Here are outward shift of the neighbours, defect formation energy and gap between filled and empty levels of 8 point defects in crystals that contain silicon. Every number comes from a PBEsol calculation in the unnamed code.

```
crystal     crystal structure                                                                                          defect  mean outward shift of neighbours (Å)  defect formation energy (eV)  gap between filled and empty levels (eV)
Si2Ge3SnN8                 Pm                                               Sn-on-Ge antisite (site 3 of 3), cell of 28 atoms                                   0.1                           1.4                                      2.01
Si12Ge3Sn                  Cm                                              Ge-on-Si antisite (site 5 of 12), cell of 32 atoms                                   0.0                           0.0                                      0.15
Ti2Pt2SiGe                R3m                                                                    Ge vacancy, cell of 23 atoms                                   0.0                           4.0                                      0.00
Co2SiGe                  P2_1                                      Co vacancy (next to 6 Co, 3 Ge and 4 Si), cell of 31 atoms                                   0.0                           1.3                                      0.00
Si2Ge                      Cm                                               Si-on-Ge antisite (site 3 of 3), cell of 36 atoms                                   0.0                           0.0                                      0.43
SiGe5N8                    Cc                                               Si-on-Ge antisite (site 1 of 5), cell of 28 atoms                                  -0.1                          -2.3                                      2.71
SiGe                      R3m  Ge vacancy (next to 1 Ge and 3 Si), +0.5% biaxial strain in the (0001) plane, cell of 31 atoms                                  -0.2                           3.4                                      0.00
Si3Ge4Sn                P-43m                                                                    Sn vacancy, cell of 31 atoms                                  -0.3                           2.5                                      0.00
```

As gap between filled and empty levels goes up, defect formation energy mostly goes down: entries with a larger gap between filled and empty levels usually show a lower defect formation energy. Compare the Sn-on-Ge antisite in Si2Ge3SnN8 with the Ge-on-Si antisite in Si12Ge3Sn: gap between filled and empty levels 2.01 eV against 0.15 eV, so the Sn-on-Ge antisite in Si2Ge3SnN8 has the larger gap between filled and empty levels. Its defect formation energy, 1.4 eV, is still higher than the 0.0 eV of the Ge-on-Si antisite in Si12Ge3Sn.

Defect energies are for neutral defects, with atoms exchanged with the pure elements.